For 11 crystals of three elements we calculated the net spin moments per atom with r2SCAN, using GPAW. The results are collected in the table below. Before these calculations, all structures had been relaxed with PBEsol. The mean atomic mass in the table is not a calculated result. It follows directly from the formula.

| crystal | net moment per atom (μB) | mean atomic mass (u) |
|---|---|---|
| Mn2TeS (Cm) | 0.00 | 67 |
| KNiF3 (cubic perovskite) | 0.00 | 31 |
| Li2CoCl4 (Cmmm) | 0.43 | 31 |
| InFeCo2 (Heusler) | 1.37 | 72 |
| Fe3GePb2 (P-6m2) | 1.18 | 109 |
| CsMnCl3 (R3m) | 0.33 | 59 |
| FeCoPd (P3m1) | 1.70 | 74 |
| Ta2MnO6 (P4_2/mnm) | 0.56 | 57 |
| CuIrF8 (Imm2) | 0.20 | 41 |
| FeCo3Pt2 (P3m1) | 1.48 | 104 |
| MnCoSi (P6_3/mmc) | 1.08 | 47 |

The 4 crystals that contain iron have a mean net spin moment per atom of 1.43 μB. The others average 0.37 μB. Sorting by mean atomic mass and by net spin moment per atom gives broadly similar orders, since crystals with a higher mean atomic mass tend to have a larger net spin moment per atom. A counterexample: Mn2TeS (mean atomic mass 67 u, net spin moment per atom 0.00 μB) and Li2CoCl4 (mean atomic mass 31 u, net spin moment per atom 0.43 μB). The mean atomic mass of Mn2TeS is higher, yet its net spin moment per atom is smaller. Fe3GePb2 and FeCoPd are a further exception. The mean atomic mass is higher for Fe3GePb2 (109 u) than for FeCoPd (74 u), but the net spin moment per atom does not follow, since 1.18 μB for Fe3GePb2 is smaller than 1.70 μB for FeCoPd.